This entry gives the calculated minimum direct gap and effective electron mass for 9 crystals of three elements, obtained with LDA in FLEUR. The calculations use crystal structures relaxed beforehand with another method, PBE+D3(BJ). The mean atomic mass does not come from the calculations. It follows from the formula.

```json
[
  {"crystal": "MgCdCl4 (C2/m)", "minimum direct gap (eV)": 3.77, "mean atomic mass (u)": 46.42, "electron mass (mₑ)": 0.409},
  {"crystal": "YAlO3 (P3m1)", "minimum direct gap (eV)": 2.98, "mean atomic mass (u)": 32.78, "electron mass (mₑ)": 0.385},
  {"crystal": "HfSnO4 (P-3m1)", "minimum direct gap (eV)": 2.27, "mean atomic mass (u)": 60.20, "electron mass (mₑ)": 0.426},
  {"crystal": "CaCdI4 (C2/m)", "minimum direct gap (eV)": 2.19, "mean atomic mass (u)": 110.01, "electron mass (mₑ)": 0.571},
  {"crystal": "LiAsO2 (P4mm)", "minimum direct gap (eV)": 1.57, "mean atomic mass (u)": 28.46, "electron mass (mₑ)": 0.457},
  {"crystal": "HfSn2S6 (P-3m1)", "minimum direct gap (eV)": 1.40, "mean atomic mass (u)": 67.59, "electron mass (mₑ)": 0.493},
  {"crystal": "LiInO2 (P4/nmm)", "minimum direct gap (eV)": 1.21, "mean atomic mass (u)": 38.44, "electron mass (mₑ)": 0.420},
  {"crystal": "LaScTe3 (P3m1)", "minimum direct gap (eV)": 0.98, "mean atomic mass (u)": 113.33, "electron mass (mₑ)": 1.772},
  {"crystal": "Hf3PtS8 (P2/m)", "minimum direct gap (eV)": 0.92, "mean atomic mass (u)": 82.25, "electron mass (mₑ)": 0.663}
]
```

A larger effective electron mass generally goes along with a higher mean atomic mass in this table, although the trend is not strict. Against the trend, the mean atomic mass of LiAsO2 is lower than that of MgCdCl4, 28.46 u against 46.42 u, although its effective electron mass is larger, 0.457 mₑ against 0.409 mₑ. LaScTe3 shows the largest effective electron mass in the table, at 1.772 mₑ, while YAlO3 shows the smallest effective electron mass, at 0.385 mₑ.